**Crystals that contain chromium: calculated net spin moment per atom and band gap on the k-point mesh**

We calculated the net spin moment per atom and band gap on the k-point mesh of 13 crystals that contain chromium with r2SCAN in VASP. The results are collected in the table. Structural relaxation was done separately, with PBE+U, before these calculations. Gaps under 0.1 eV are given as zero. Mean atomic masses are obtained from the chemical formula, not from the calculations.

| crystal | net moment per atom (μB) | gap on the k-point mesh (eV) | mean atomic mass (u) |
|---|---|---|---|
| Sr4Cr6TeO16 (C2) | 0.000 | 0.6 | 39 |
| CrSnBiO5 (C2/m) | 0.001 | 0.2 | 57 |
| YCr3Co4O12 (Im-3) | 0.450 | 0.3 | 34 |
| KCrSiO4 (P2_1) | 0.000 | 1.3 | 26 |
| LiCrSiO4 (Pnma) | 0.429 | 2.2 | 22 |
| CrAl3O6 (R3) | 0.000 | 3.4 | 23 |
| Sr3CrCdO6 (R-3c) | 0.000 | 0.0 | 48 |
| NaCr3F10 (Fdd2) | 0.215 | 2.1 | 26 |
| Rb2KCrF6 (Fm-3m) | 0.300 | 3.5 | 38 |
| Cr3Tl2Se6O18 (P1) | 0.138 | 0.0 | 46 |
| LaCrSi2O7 (Cmme) | 0.273 | 0.8 | 33 |
| Cs2CrAg2O4 (C2/m) | 0.222 | 0.0 | 66 |
| Cr9Cu3O16 (C2) | 0.949 | 0.0 | 33 |

A plot of the net spin moment per atom against the mean atomic mass would show no clear trend for this set.

Some of these crystals exist only on paper, and calculations of this kind do not show which of them can be made.